**Table of density of states near the Fermi level and work function for sheets that contain selenium**

Calculated values of density of states near the Fermi level and work function are tabulated for 8 sheets that contain selenium. The method is rVV10 and the program VASP. The geometries used here come from relaxations with PBE+D3(BJ).

| crystal | form | DOS within 0.2 eV of the Fermi level (states/eV per atom) | work function (eV) |
|---|---|---|---|
| ScNbSe4 | single layer | 0.151 | 5.684 |
| Sn2Pb2Se3S3 | single layer | 0.574 | 5.660 |
| ZrSnSe4 | 2 layers | 0.226 | 5.943 |
| TaWSe4 | 2 layers | 0.560 | 5.461 |
| TaNbPdSe6 | single layer | 0.182 | 5.268 |
| NbSbSe4 | 2 layers | 0.194 | 5.352 |
| ZrSnSe2S2 | 2 layers | 0.171 | 6.025 |
| TaSe2 | 4 layers | 0.815 | 5.518 |

The highest density of states near the Fermi level belongs to TaSe2 (0.815 states/eV per atom) and the lowest to ScNbSe4 (0.151 states/eV per atom). The density of states near the Fermi level and the work function appear unrelated for these crystals.